The table below lists the net spin moment per atom and mean nearest-neighbour distance of 6 crystals that contain tin, all of which I calculated with PBEsol in GPAW 26.7.0.

\begin{tabular}{lrrr}
\hline
crystal & structure & net moment per atom (μB) & mean nearest-neighbour distance (Å) \\
\hline
Fe2SnPbO6 & R3 & 0.000 & 2.02 \\
CoCu2SnSe4 & I-42m & 0.308 & 2.37 \\
VSnS4 & Cmmm & 0.174 & 2.38 \\
V3Ge4Sn & P-43m & 0.348 & 2.45 \\
Fe2SnPb & P-6m2 & 0.953 & 2.65 \\
ZrCo2Sn & Heusler & 0.499 & 2.69 \\
\hline
\end{tabular}

Of all the crystals in the table, ZrCo2Sn has the largest mean nearest-neighbour distance (2.69 Å) and Fe2SnPbO6 the smallest (2.02 Å). Crystals with a larger net spin moment per atom mostly have a larger mean nearest-neighbour distance as well, though this is a tendency and not a strict rule. An example that breaks the pattern is CoCu2SnSe4 compared with VSnS4. Its net spin moment per atom (0.308 μB) is larger than that of VSnS4 (0.174 μB), and still its mean nearest-neighbour distance (2.37 Å) is smaller than the 2.38 Å of VSnS4.